### Screening of tantalum-doped crystals: change in volume per atom, distance to the site's neighbours, substitution energy and maximum gap near the Fermi level

Listed below are the change in volume per atom, distance to the site's neighbours, substitution energy and maximum gap near the Fermi level of 9 tantalum-doped crystals, as obtained from calculations at the HSE06 level with the unnamed plane-wave code.

```
crystal    crystal structure                      defect  change in volume (%)  mean distance to neighbours (Å)  substitution energy (eV)  max. gap near the Fermi level (eV)
KNbO3                   Amm2  Ta-doped, cell of 40 atoms                -0.323                           2.0136                    -0.680                                 3.6
MgMoO4                  C2/m  Ta-doped, cell of 24 atoms                 1.090                           1.8430                     0.070                                 3.5
Sr2TiO4               I4/mmm  Ta-doped, cell of 63 atoms                 0.961                           1.9694                     1.232                                 3.4
CdGeP2                 I-42d  Ta-doped, cell of 32 atoms                 0.986                           2.3994                     0.368                                 0.7
Ca2Sn3O8                C2/m  Ta-doped, cell of 26 atoms                 1.014                           2.0095                    -2.407                                 3.9
Cu2ZnSnS4                I-4  Ta-doped, cell of 32 atoms                -0.619                           2.3566                    -0.461                                 1.0
SrTiO3                I4/mcm  Ta-doped, cell of 40 atoms                 0.500                           2.6328                     6.678                                 2.9
SnO2                P4_2/mnm  Ta-doped, cell of 24 atoms                 1.125                           2.0111                    -2.727                                 3.0
BiFeO3                   R3c  Ta-doped, cell of 40 atoms                -0.202                           2.0242                    -3.002                                 1.7
```

Among the crystals in the table, Ta-doped SrTiO3 has the highest substitution energy, at 6.678 eV, and Ta-doped BiFeO3 has the lowest substitution energy, at -3.002 eV. The data do not indicate a systematic dependence of the distance to the site's neighbours on the substitution energy. The defects are neutral, and their energies refer to atoms exchanged with the pure elements.